## Elastic constant C13, minimum optical phonon frequency, elastic constant C11 and shear modulus of selected crystals that contain silicon

The following table summarizes calculated elastic constant C13, minimum optical phonon frequency, elastic constant C11 and shear modulus for 8 crystals that contain silicon. The calculations employed LDA as implemented in CP2K.

| crystal | structure | C13 (GPa) | min. optical phonon at Γ (cm⁻¹) | C11 (GPa) | shear modulus (GPa) |
|---|---|---|---|---|---|
| CdSiSe2 | P-6m2 | 31.03 | 34.5 | 70 | 14.0 |
| TiSiS4 | P-4m2 | 12.22 | 43.0 | 134 | 17.9 |
| Si7Sn3 | R3m | 34.70 | 46.9 | 148 | 50.3 |
| SiGe9 | R3m | 29.41 | 48.5 | 159 | 57.2 |
| SiSn | R-3m | 37.45 | 62.2 | 90 | 29.1 |
| Si4GeSn | I-4m2 | 53.57 | 82.0 | 164 | 55.4 |
| Si2PbC3 | I-4m2 | 119.86 | 165.8 | 417 | 141.7 |
| Si2SnC3 | I-4m2 | 126.19 | 199.0 | 443 | 155.6 |

Crystals with a higher shear modulus tend to have a higher minimum optical phonon frequency. One departure from the trend concerns Si7Sn3 and SiSn: the shear modulus of Si7Sn3 is higher (50.3 GPa versus 29.1 GPa), yet its minimum optical phonon frequency (46.9 cm⁻¹) is lower than that of SiSn (62.2 cm⁻¹). The minimum optical phonon frequency ranges from 34.5 cm⁻¹ for CdSiSe2 to 199.0 cm⁻¹ for Si2SnC3.